The following 11 films that contain phosphorus were calculated with LAK in VASP, and the table gives their ionisation energy and band gap. The calculations were performed on structures previously relaxed with PBEsol.

```
crystal,crystal structure,film,ionisation energy (eV),band gap (eV)
Al2PN(11-20),P3m1,3.5 Å,6.0,3.05
Al2GaInP4(010),Cm,9.8 Å,5.9,1.64
Mg3P2(10-11),P-3m1,12.5 Å,5.9,1.96
Al2Ga2P3Cl3(100),–,"10 Å, P at the surface",5.8,1.95
Ga4InP5(11-20),R3m,5.9 Å,5.7,0.90
AgPS3(010),C2/m,13.5 Å,5.7,1.81
Al5Sb3P2(11-20),–,"11 Å, P at the surface",5.6,1.80
AlGaSbP(11-20),P3m1,8.2 Å,5.2,1.56
Ga3In2As3P2(010),Imm2,4.1 Å,5.1,1.56
B2PN(11-20),R3m,8.7 Å,5.0,0.70
NaZnP(100),P4/nmm,12.0 Å,4.0,1.37
```

In general, the band gap is larger where the ionisation energy is higher. The relation is a tendency, not a rule. Ga4InP5(11-20) and AlGaSbP(11-20) do not follow this tendency. Ga4InP5(11-20) has the higher ionisation energy (5.7 eV against 5.2 eV), but its band gap (0.90 eV) is smaller than that of AlGaSbP(11-20) (1.56 eV). One more exception is given by Al2GaInP4(010) and AgPS3(010). Although the ionisation energy of Al2GaInP4(010) is higher (5.9 eV compared with 5.7 eV), the band gap of Al2GaInP4(010) is smaller (1.64 eV compared with 1.81 eV). The highest ionisation energy in the table belongs to Al2PN(11-20) (6.0 eV), the lowest to NaZnP(100) (4.0 eV).